Table of shear modulus, bulk modulus and lattice parameter a for crystals of space group Pm-3

Below are shear modulus, bulk modulus and lattice parameter a of 13 crystals of space group Pm-3. All values were calculated with PET-OMAD-S using UPET.

\begin{tabular}{lrrr}
\hline
crystal & shear modulus (GPa) & bulk modulus (GPa) & a (Å) \\
\hline
Nb6SnPb & 45.1 & 152 & 5.284 \\
Ta6SnPb & 52.7 & 177 & 5.278 \\
Nb6SnSb & 68.1 & 160 & 5.249 \\
Nb6AuPt & 67.1 & 188 & 5.153 \\
Nb6AlAs & 64.3 & 150 & 5.121 \\
GaMo6Bi & 110.3 & 223 & 5.030 \\
GaMo6Sb & 124.3 & 231 & 4.986 \\
InMo6As & 117.2 & 234 & 4.983 \\
AgPtMo6 & 90.6 & 254 & 4.966 \\
PtIrMo6 & 96.4 & 274 & 4.947 \\
PtMo6Si & 133.3 & 260 & 4.911 \\
GaMo6As & 123.8 & 236 & 4.909 \\
GaMo6P & 127.2 & 247 & 4.865 \\
\hline
\end{tabular}

A higher bulk modulus tends to go with a smaller lattice parameter a in this set. The trend breaks for Ta6SnPb and Nb6AlAs. Although the bulk modulus of Ta6SnPb is higher, at 177 GPa against 150 GPa, its lattice parameter a of 5.278 Å is larger than the 5.121 Å of Nb6AlAs.

Another case is PtIrMo6 against GaMo6P. The bulk modulus is 274 GPa for PtIrMo6 and 247 GPa for GaMo6P, so PtIrMo6 has the higher bulk modulus. Its lattice parameter a, however, is larger, at 4.947 Å compared with 4.865 Å for GaMo6P. Averaged over the 8 crystals that contain molybdenum, the bulk modulus is 245 GPa. The remaining entries average 165 GPa.